### Densities of states near the Fermi level, computed for crystals of space group R3m

The following table gives densities of states near the Fermi level for 7 crystals of space group R3m, as calculated by SIESTA 5.4.2 at the PBE+SOC level. Before the property calculations, each structure was relaxed with PBEsol. Unlike the other columns, mean atomic mass does not come from the calculations but from the formula.

```
crystal     DOS within 0.2 eV of the Fermi level (states/eV per atom)  mean atomic mass (u)
MgSiAsP                                                         0.366                    40
Al2In2AsN5                                                      0.081                    43
AlBSbN                                                          0.136                    43
MgGeAsP                                                         0.332                    51
MgPbAsP                                                         0.188                    84
SiSn2Pb                                                         0.097                   118
CdSnBiSb                                                        0.146                   140
```

Density of states near the Fermi level ranges from 0.081 states/eV per atom for Al2In2AsN5 to 0.366 states/eV per atom for MgSiAsP. There is no evident relation between density of states near the Fermi level and mean atomic mass among these crystals. Mean density of states near the Fermi level: 0.295 states/eV per atom for the 3 crystals that contain phosphorus, 0.115 states/eV per atom for the rest.